The table lists the maximum zone-centre phonon frequency without LO shift, mean nearest-neighbour distance and density of 12 crystals of space group R-3m, all calculated with PET-OMat-S in UPET 0.3.1.

```json
[
  {"crystal": "AgAu4", "max. phonon at Γ, no LO shift (cm⁻¹)": 147, "mean nearest-neighbour distance (Å)": 2.923, "density (g/cm³)": 16.6},
  {"crystal": "Ta2C", "max. phonon at Γ, no LO shift (cm⁻¹)": 666, "mean nearest-neighbour distance (Å)": 2.183, "density (g/cm³)": 14.7},
  {"crystal": "CoRuMo4", "max. phonon at Γ, no LO shift (cm⁻¹)": 231, "mean nearest-neighbour distance (Å)": 2.490, "density (g/cm³)": 9.2},
  {"crystal": "AgAuBr2", "max. phonon at Γ, no LO shift (cm⁻¹)": 122, "mean nearest-neighbour distance (Å)": 2.907, "density (g/cm³)": 7.8},
  {"crystal": "Hf2Ti4C5", "max. phonon at Γ, no LO shift (cm⁻¹)": 727, "mean nearest-neighbour distance (Å)": 2.127, "density (g/cm³)": 7.3},
  {"crystal": "TlBiS2", "max. phonon at Γ, no LO shift (cm⁻¹)": 236, "mean nearest-neighbour distance (Å)": 2.952, "density (g/cm³)": 7.2},
  {"crystal": "Cu2PI", "max. phonon at Γ, no LO shift (cm⁻¹)": 216, "mean nearest-neighbour distance (Å)": 2.532, "density (g/cm³)": 6.5},
  {"crystal": "Zr2PN", "max. phonon at Γ, no LO shift (cm⁻¹)": 437, "mean nearest-neighbour distance (Å)": 2.411, "density (g/cm³)": 6.2},
  {"crystal": "SrZrN2", "max. phonon at Γ, no LO shift (cm⁻¹)": 573, "mean nearest-neighbour distance (Å)": 2.377, "density (g/cm³)": 5.8},
  {"crystal": "TiAl2Co", "max. phonon at Γ, no LO shift (cm⁻¹)": 332, "mean nearest-neighbour distance (Å)": 2.570, "density (g/cm³)": 4.6},
  {"crystal": "K4PbP2", "max. phonon at Γ, no LO shift (cm⁻¹)": 230, "mean nearest-neighbour distance (Å)": 3.090, "density (g/cm³)": 2.6},
  {"crystal": "Na6TeC", "max. phonon at Γ, no LO shift (cm⁻¹)": 438, "mean nearest-neighbour distance (Å)": 2.763, "density (g/cm³)": 2.0}
]
```

- The maximum zone-centre phonon frequency without LO shift ranges from 122 cm⁻¹ for AgAuBr2 to 727 cm⁻¹ for Hf2Ti4C5.
- Crystals with a higher maximum zone-centre phonon frequency without LO shift mostly have a smaller mean nearest-neighbour distance.
- The tendency does not hold for TlBiS2 and Cu2PI. The maximum zone-centre phonon frequency without LO shift of TlBiS2 is higher (236 cm⁻¹ against 216 cm⁻¹), but its mean nearest-neighbour distance is larger (2.952 Å against 2.532 Å).
- Averaged over the 3 crystals that contain carbon, the maximum zone-centre phonon frequency without LO shift is 610 cm⁻¹. For the remaining crystals it is 280 cm⁻¹.
- Nearly the same maximum zone-centre phonon frequency without LO shift does not mean the same mean nearest-neighbour distance, as CoRuMo4 (231 cm⁻¹, 2.490 Å) and K4PbP2 (230 cm⁻¹, 3.090 Å) show.